Computed minimum direct gap, mean nearest-neighbour distance and surface energy of selected films that contain arsenic

The following table summarises the minimum direct gap, mean nearest-neighbour distance and surface energy of 10 films that contain arsenic, each calculated with PBEsol as implemented in VASP 6.6.1.

```
crystal,crystal structure,film,minimum direct gap (eV),mean nearest-neighbour distance (Å),surface energy (J/m²)
In5Sb3As2(11-20),R3m,4.5 Å,1.409,2.69,0.377
Cd2AsCl(11-20),P3m1,6.7 Å,0.987,2.55,0.198
GaIn4As5(11-20),R3m,4.2 Å,1.635,2.53,0.451
Ga3In2SbAs4(11-20),R3m,6.3 Å,0.469,2.50,0.585
Al3SbAs2(11-20),P3m1,10.3 Å,0.731,2.48,0.672
Al6Sb3AsP2(010),Cm,12.4 Å,1.056,2.45,0.628
Al2GaAs3(010),Imm2,12.1 Å,1.507,2.45,0.837
Ga3SbAsP(11-20),P3m1,4.1 Å,1.587,2.39,0.495
AlGaAsP(11-20),P3m1,9.8 Å,1.454,2.37,0.734
AlBAsN(010),Cm,5.3 Å,1.346,1.64,0.626
```

- Among the crystals in the table, Al2GaAs3(010) has the highest surface energy (0.837 J/m²) and Cd2AsCl(11-20) has the lowest surface energy (0.198 J/m²).
- In most cases, a higher surface energy goes together with a smaller mean nearest-neighbour distance.
- Al2GaAs3(010) is an exception to this trend: its surface energy is higher than that of AlBAsN(010) (0.837 J/m² against 0.626 J/m²), yet its mean nearest-neighbour distance is larger (2.45 Å against 1.64 Å).